Listed are 11 crystals that contain magnesium and their bulk modulus and volume per atom. The calculations used PBEsol and were carried out in VASP. These results say nothing about whether each crystal can actually be made. Some are known only from calculations.

```
crystal     structure  bulk modulus (GPa)  volume per atom (Å³)
MgBe7           P-6m2                99.8                 9.572
Mg2ZrTiO6      P4/mmm               178.7                12.258
CaMgSn2O6          R3               136.5                12.279
MgAl3Si8         R-3m                76.8                17.664
K2MgO2           Immm                43.5                17.921
Li2MgIn       Heusler                33.2                18.199
LuYMgOs         F-43m                95.9                20.651
Mg3HgTe2S2       P3m1                43.8                27.972
MgHg4Se5        I-4m2                50.4                28.418
MgScSe2I        I-4m2                43.9                28.924
MgCd2Te3         P3m1                39.8                33.940
```

The bulk modulus is highest for Mg2ZrTiO6, at 178.7 GPa, and lowest for Li2MgIn, at 33.2 GPa. As a rule here, the volume per atom is smaller in crystals whose bulk modulus is higher. Not every crystal fits. MgScSe2I has the higher bulk modulus (43.9 GPa, against 33.2 GPa for Li2MgIn) but the larger volume per atom (28.924 Å³, against 18.199 Å³). The mean bulk modulus is 119.6 GPa for the 3 crystals that contain oxygen and 60.5 GPa for all others.